Calculated maximum instantaneous d-shell moment and maximum lasting d-shell moment of crystals that contain vanadium

Listed below are the maximum instantaneous d-shell moment and maximum lasting d-shell moment of 11 crystals that contain vanadium, as calculated using PBEsol+DMFT and the w2dynamics 1.1.5 on the bands of Quantum ESPRESSO 7.5 code. Prior to these calculations, the geometries were relaxed with r2SCAN. The DMFT results are for the paramagnetic state at 600 K. The mean atomic mass is not a calculated quantity but follows directly from the chemical formula.

<table>
<tr><th>crystal</th><th>structure</th><th>max. instantaneous moment of a d shell (μB)</th><th>max. lasting moment of a d shell (μB)</th><th>mean atomic mass (u)</th></tr>
<tr><td>VO2</td><td>P4_2/mnm</td><td>1.574</td><td>0.7</td><td>27.65</td></tr>
<tr><td>Ca3V2O7</td><td>I4/mmm</td><td>1.569</td><td>0.4</td><td>27.84</td></tr>
<tr><td>VCu3O4</td><td>I-42m</td><td>1.593</td><td>0.0</td><td>38.20</td></tr>
<tr><td>VInO4</td><td>P2/c</td><td>1.454</td><td>0.0</td><td>38.29</td></tr>
<tr><td>Sr2VO4</td><td>I4/mmm</td><td>1.575</td><td>0.7</td><td>41.45</td></tr>
<tr><td>Nb2VC3</td><td>P-3m1</td><td>1.761</td><td>0.2</td><td>45.46</td></tr>
<tr><td>Ti2V2Si4As3P</td><td>I4mm</td><td>1.821</td><td>0.1</td><td>47.14</td></tr>
<tr><td>VRh</td><td>CsCl type</td><td>2.159</td><td>1.2</td><td>76.93</td></tr>
<tr><td>Ta3VC4</td><td>Pm-3m</td><td>1.800</td><td>0.3</td><td>80.23</td></tr>
<tr><td>Ta2V2CN</td><td>P3m1</td><td>1.854</td><td>0.2</td><td>81.63</td></tr>
<tr><td>VAu3</td><td>Cu3Au type</td><td>3.487</td><td>3.3</td><td>160.46</td></tr>
</table>

The maximum instantaneous d-shell moment is largest for VAu3 (3.487 μB) and smallest for VInO4 (1.454 μB). For most of the crystals, a higher mean atomic mass goes together with a larger maximum instantaneous d-shell moment. Not all crystals follow this pattern. The mean atomic mass is higher for VInO4 (38.29 u) than for VO2 (27.65 u), whereas the maximum instantaneous d-shell moment of VInO4 (1.454 μB) is smaller than that of VO2 (1.574 μB). The 5 crystals that contain oxygen have a mean maximum instantaneous d-shell moment of 1.553 μB, compared with 2.147 μB for the remainder.